### Band gaps in crystals that contain gallium

Here we collect the band gaps of 7 crystals that contain gallium. The values come from calculations with PBEsol, run in Quantum ESPRESSO. The formula alone gives the mean atomic mass. No calculation is needed for it.

```json
[
  {"crystal": "AlGa3Cu4O8 (P-3m1)", "mean atomic mass (u)": 39, "band gap (eV)": 1.10},
  {"crystal": "Ga5BSb2N4 (P3m1)", "mean atomic mass (u)": 55, "band gap (eV)": 0.00},
  {"crystal": "Ga2SbN (Pm)", "mean atomic mass (u)": 69, "band gap (eV)": 0.00},
  {"crystal": "Al2Ga3In3As8 (Pm)", "mean atomic mass (u)": 75, "band gap (eV)": 0.21},
  {"crystal": "GaInBi2S6 (P-6m2)", "mean atomic mass (u)": 79, "band gap (eV)": 0.18},
  {"crystal": "GaAg (R-3m)", "mean atomic mass (u)": 89, "band gap (eV)": 0.00},
  {"crystal": "GaAu2BiO4 (P-3m1)", "mean atomic mass (u)": 92, "band gap (eV)": 0.25}
]
```

Knowing the mean atomic mass of a crystal here says little about its band gap.

With PBEsol, band gaps usually come out smaller than in experiment.